This table collects the minimum direct gap, electron affinity and ionisation energy of 6 films with (11-20) faces. Each value was calculated in the unnamed plane-wave code with r2SCAN. Before these calculations, all structures were relaxed with PBEsol.

```
crystal           crystal structure             film  minimum direct gap (eV)  electron affinity (eV)  ionisation energy (eV)
Zn4CdS5(11-20)                  R3m            7.7 Å                      2.7                    3.57                   6.307
AlInSbP(11-20)                  R3m            4.2 Å                      2.0                    3.59                   5.578
ScAl2InN4(11-20)               P3m1            8.3 Å                      1.8                    3.14                   4.912
Ga3SbAsP(11-20)                P3m1            8.1 Å                      1.5                    3.99                   5.084
Al2InAsP2(11-20)               P3m1           10.0 Å                      1.5                    4.40                   5.682
GeSn(11-20)                    P3m1  8.6 Å, H-capped                      0.8                    3.81                   4.610
```

- In general, a higher ionisation energy goes with a larger minimum direct gap, although the trend is not strict.
- One counterexample is Al2InAsP2(11-20), whose ionisation energy of 5.682 eV is higher than that of ScAl2InN4(11-20) (4.912 eV). Its minimum direct gap of 1.5 eV is nevertheless smaller than the 1.8 eV found for ScAl2InN4(11-20).
- Of all entries, Zn4CdS5(11-20) shows the largest minimum direct gap and GeSn(11-20) the smallest, with values of 2.7 eV and 0.8 eV.